For 12 films with (001) faces we computed the ionisation energy, electron affinity and minimum direct gap at the HSE06 level in VASP. The results are given in the following table. Before these calculations, all structures were relaxed with PBE.

```
crystal         crystal structure             film  ionisation energy (eV)  electron affinity (eV)  minimum direct gap (eV)
GaN(001)                rock salt            8.5 Å                     5.3                     4.0                    2.740
CsI3(001)                    Pnma            5.2 Å                     6.8                     3.8                    3.069
TiO2(001)                    Pnma            9.1 Å                     7.6                     3.7                    4.092
TiGe2O6(001)                   C2           11.7 Å                     9.5                     3.7                    5.858
SnSe(001)               rock salt           12.1 Å                     4.4                     3.5                    0.845
Ge(001)                   diamond  8.6 Å, H-capped                     5.2                     3.4                    1.827
TlI(001)                rock salt            3.6 Å                     5.8                     2.3                    3.521
CsGaS2(001)                  C2/c           13.8 Å                     5.9                     2.3                    3.687
Na2InCuP2(001)              P-4m2            7.1 Å                     2.5                     1.7                    0.815
NaLuO2(001)              I4_1/amd            7.5 Å                     5.4                     1.3                    4.070
SrO(001)                rock salt            7.8 Å                     4.5                     1.2                    3.345
RbBH4(001)                  F-43m           17.4 Å                     7.5                     0.8                    6.742
```

The electron affinity is largest for GaN(001) (4.0 eV) and smallest for RbBH4(001) (0.8 eV). For this set of crystals, knowing the ionisation energy tells us little about the electron affinity.